Crystals of space group P-6m2, calculated mean nearest-neighbour distance and elastic constant C11

Below are 13 crystals of space group P-6m2 with their mean nearest-neighbour distance and elastic constant C11. Each value was computed in UPET at the PET-OMat-S level.

```
crystal,mean nearest-neighbour distance (Å),C11 (GPa)
Hf6GaSn,3.0709,69.95
Na6SiTe,2.9680,28.81
LaInGe,2.9258,85.85
CdNi6Hg2Pb3,2.6639,157.14
Cu2AgSb,2.5922,97.06
NdFeAgSi3,2.5832,114.38
TaSbS2,2.5650,151.88
InNi4Sb,2.5227,211.10
Mn2SiSn,2.4997,248.45
Co7Sn4,2.4952,212.02
Fe2PI,2.4142,93.43
TiNb3N4,2.2167,549.32
Cr2WN3,2.0814,462.20
```

- The mean nearest-neighbour distance spans from 2.0814 Å for Cr2WN3 to 3.0709 Å for Hf6GaSn.
- A higher elastic constant C11 usually goes with a smaller mean nearest-neighbour distance in this table.
- Not all pairs follow the trend. CdNi6Hg2Pb3 has a higher elastic constant C11 than Fe2PI (157.14 GPa vs. 93.43 GPa). Its mean nearest-neighbour distance is larger, though: 2.6639 Å vs. 2.4142 Å.